**Computed elastic constant C13 and elastic constant C11 across crystals of space group R3m that contain sulfur**

For each of 13 crystals of space group R3m that contain sulfur, the table gives the elastic constant C13 and elastic constant C11 as calculated with PBE in VASP 6.6.1.

| crystal | C13 (GPa) | C11 (GPa) |
|---|---|---|
| Cu3AuSO | 83 | 91.43 |
| CrAgS2 | 60 | 115.23 |
| Cd4HgS5 | 36 | 81.66 |
| CdHgS2 | 36 | 80.62 |
| Zn4CdTeS4 | 35 | 91.91 |
| MgHg4S5 | 35 | 78.51 |
| Be3HgTe2S2 | 34 | 99.01 |
| Cd2TeS | 28 | 64.77 |
| In2CS | 28 | 123.36 |
| Mg2TeS | 27 | 66.88 |
| GeSnS2 | 25 | 89.74 |
| NaSbSeS | 23 | 81.71 |
| AlCuSeS | 14 | 124.69 |

The data show no evident relation between the elastic constant C13 and the elastic constant C11. Values of elastic constant C11 range from 64.77 GPa for Cd2TeS to 124.69 GPa for AlCuSeS. The 4 crystals that contain cadmium have a mean elastic constant C11 of 79.74 GPa, against 96.73 GPa for the others.